I ran PET-OMat-S calculations in UPET for 9 films with (110) faces that contain phosphorus. The table gives their mean nearest-neighbour distance and surface energy.

| crystal | crystal structure | film | mean nearest-neighbour distance (Å) | surface energy (J/m²) |
|---|---|---|---|---|
| NbP(110) | I4_1md | 7.0 Å | 2.48 | 2.1 |
| BP(110) | zinc blende | 11.2 Å | 1.94 | 1.9 |
| MoAsP(110) | Cmc2_1 | 12.4 Å | 2.37 | 1.5 |
| Sr2InPO6(110) | Fm-3m | 8.2 Å | 1.95 | 1.4 |
| AlP(110) | zinc blende | 17.4 Å | 2.37 | 0.9 |
| Ga2AsP(110) | I-42d | 5.9 Å | 2.39 | 0.7 |
| YPbPS(110) | P4/mmm | 11.6 Å | 2.81 | 0.4 |
| In3AsP2(110) | P4mm | 11.3 Å | 2.58 | 0.3 |
| K3GaP2(110) | C2/c | 14.6 Å | 2.72 | 0.2 |

Mean nearest-neighbour distance and surface energy mostly move in opposite directions. Where the mean nearest-neighbour distance is larger, the surface energy is usually lower. Against this, NbP(110) has a larger mean nearest-neighbour distance than Sr2InPO6(110) (2.48 Å against 1.95 Å). Its surface energy, 2.1 J/m², is higher than that of Sr2InPO6(110), 1.4 J/m². YPbPS(110) has the largest mean nearest-neighbour distance in the table, at 2.81 Å. BP(110) has the smallest, at 1.94 Å. MoAsP(110) and Ga2AsP(110) have nearly the same mean nearest-neighbour distance, 2.37 Å and 2.39 Å. Their surface energy differs clearly, 1.5 J/m² against 0.7 J/m².